## The band gap and electron affinity of sheets that contain lead from calculation

Below are the band gap and electron affinity of 12 sheets that contain lead, all calculated with rev-vdW-DF2 using VASP.

| crystal | form | band gap (eV) | electron affinity (eV) |
|---|---|---|---|
| BaSn2PbF8 | single layer | 4.260 | 1.952 |
| PbSeO3 | single layer | 3.622 | 2.532 |
| PbC2O4 | single layer | 3.007 | 3.072 |
| PbBrF | single layer | 2.976 | 4.330 |
| ZrPbBr6 | 3 layers | 2.599 | 4.449 |
| PbI2 | single layer | 2.529 | 3.982 |
| PbPTe3 | single layer | 1.012 | 4.291 |
| Pb2TeSe | single layer | 0.889 | 3.710 |
| GePbPBr | single layer | 0.765 | 4.627 |
| PbBi2Te4 | parallel, Te over Bi | 0.736 | 4.571 |
| NiPbI4 | single layer | 0.551 | 5.317 |
| HgPbTe2 | single layer | 0.453 | 4.932 |

In this set, BaSn2PbF8 has the largest band gap and HgPbTe2 the smallest band gap, with values of 4.260 eV and 0.453 eV. Where the electron affinity is larger, the band gap is mostly smaller. PbBrF does not follow this: its electron affinity is larger than that of Pb2TeSe (4.330 eV against 3.710 eV), yet its band gap is larger (2.976 eV against 0.889 eV). ZrPbBr6 and PbPTe3 likewise do not follow the tendency. With 4.449 eV against 4.291 eV, ZrPbBr6 has the larger electron affinity, while its band gap, 2.599 eV, is larger than the 1.012 eV of PbPTe3.